**Computed band gaps for crystals of space group C2/m**

For 8 crystals of space group C2/m, the table gives the band gaps as calculated with rVV10 in Quantum ESPRESSO 7.5. Structural relaxation had been carried out separately, with r2SCAN+D3(BJ). The mean atomic mass comes from the formula, not from the calculations.

```
crystal,mean atomic mass (u),band gap (eV)
InSe,97,0.9
GaSe,74,0.6
AlSe,53,1.2
MoSeS,69,0.8
Zr2Sn3Se10,89,0.2
AlB3N4,14,2.7
NbS2Cl2,46,1.4
YCl3,49,4.4
```

The band gap and the mean atomic mass tend to move in opposite directions across the table. A counterexample is InSe, whose band gap of 0.9 eV is larger than the 0.6 eV of GaSe, while its mean atomic mass, 97 u, is higher than the 74 u found for GaSe. A mean band gap of 0.7 eV holds for the 5 crystals that contain selenium, and one of 2.8 eV for the others.